# Films with (11-20) faces compared by ionisation energy, electron affinity and minimum direct gap

Using SIESTA with PBE+D3(BJ), we computed the ionisation energy, electron affinity and minimum direct gap of 11 films with (11-20) faces. The table summarizes the results. Prior to these calculations, each structure was relaxed using PBEsol.

```
crystal           crystal structure    film  ionisation energy (eV)  electron affinity (eV)  minimum direct gap (eV)
Cs2SnF6(11-20)                P-3m1  12.6 Å                     7.6                    2.53                    5.091
MgZnSeS(11-20)                  R3m   4.0 Å                     6.1                    3.04                    3.074
MgZnO2(11-20)                   R3m   6.5 Å                     5.3                    3.08                    2.332
Ga2InP3(11-20)                 P3m1   3.9 Å                     5.4                    3.49                    2.078
Ga2AsP(11-20)                  P3m1   7.8 Å                     5.3                    3.66                    1.859
Be2CdHgS4(11-20)               P3m1   9.3 Å                     5.4                    3.62                    1.800
GaInSb2(11-20)                 P3m1   4.4 Å                     4.9                    3.54                    1.359
GaAlAs2(11-20)                 P3m1  16.0 Å                     5.0                    3.84                    1.341
GaInN2(11-20)                  P3m1   6.7 Å                     5.4                    4.34                    1.058
In2AsP(11-20)                   R3m  10.6 Å                     4.9                    3.93                    1.040
GaN(11-20)                     R-3m   9.4 Å                     4.2                    3.62                    0.590
```

Of all entries, GaInN2(11-20) has the largest electron affinity, at 4.34 eV, and Cs2SnF6(11-20) the smallest, at 2.53 eV. On the whole, entries whose minimum direct gap is larger show a smaller electron affinity. GaAlAs2(11-20) runs against this trend: its minimum direct gap is larger than that of GaN(11-20) (1.341 eV against 0.590 eV), yet its electron affinity, at 3.84 eV, is larger than the 3.62 eV of GaN(11-20).